Calculated minimum direct gap and mean nearest-neighbour distance for films with (11-20) faces

In this example, Quantum ESPRESSO and PBEsol were used to calculate the minimum direct gap and mean nearest-neighbour distance for 10 films with (11-20) faces, and the results are collected in the table below.

```
crystal              crystal structure                    film  minimum direct gap (eV)  mean nearest-neighbour distance (Å)
ScAlO3(11-20)                      R3c                   7.6 Å                     3.74                                1.893
ZnCdTe2(11-20)                    P3m1                   4.4 Å                     2.46                                2.612
Cd2PCl(11-20)                     P3m1                   4.3 Å                     2.32                                2.454
MgTiBi2O6(11-20)                   R-3                  11.3 Å                     2.21                                2.012
ZnCdSe2(11-20)                    P3m1                   6.2 Å                     1.93                                2.449
Zn2Cd3Se2S3(11-20)                 R3m                   6.1 Å                     1.78                                2.379
Ga5In3Bi2N10(11-20)                  –  8 Å, Bi at the surface                     1.46                                1.969
Cd2TeSe(11-20)                     R3m                   6.7 Å                     1.40                                2.642
ZnCdO2(11-20)                     P3m1                  10.1 Å                     0.65                                1.984
AlGa3As3P(11-20)                   R3m                   6.0 Å                     0.44                                2.406
```

Looking down the column, ScAlO3(11-20) has the largest minimum direct gap in the table (3.74 eV), while AlGa3As3P(11-20) has the smallest (0.44 eV). In this set of crystals, the minimum direct gap does not tell us much about the mean nearest-neighbour distance. The two show no clear connection.